# Densities of states near the Fermi level of crystals of space group P4/nmm

Values of densities of states near the Fermi level for 11 crystals of space group P4/nmm. They were calculated in GPAW 26.7.0 with r2SCAN. Relaxation of the structures was done earlier, with PBEsol. The column for mean atomic mass is not computed. It is taken from the chemical formula.

| crystal | DOS within 0.2 eV of the Fermi level (states/eV per atom) | mean atomic mass (u) |
|---|---|---|
| CaNiGeH | 0.33 | 43.10 |
| ZrAl2Cu | 0.38 | 52.18 |
| NiCu | 0.77 | 61.12 |
| ZrCuSiAs | 0.16 | 64.44 |
| TiAg | 0.53 | 77.87 |
| CoRu | 1.10 | 80.00 |
| ZrCuSn2 | 0.46 | 98.05 |
| HfGeTe | 0.18 | 126.24 |
| ZrCuPb2 | 0.49 | 142.29 |
| Ta2Se | 0.54 | 146.96 |
| InBi | 0.26 | 161.90 |

Density of states near the Fermi level says little about mean atomic mass in this set. No clear pattern shows. For density of states near the Fermi level, the top value is 1.10 states/eV per atom, for CoRu. The bottom value is 0.16 states/eV per atom, for ZrCuSiAs.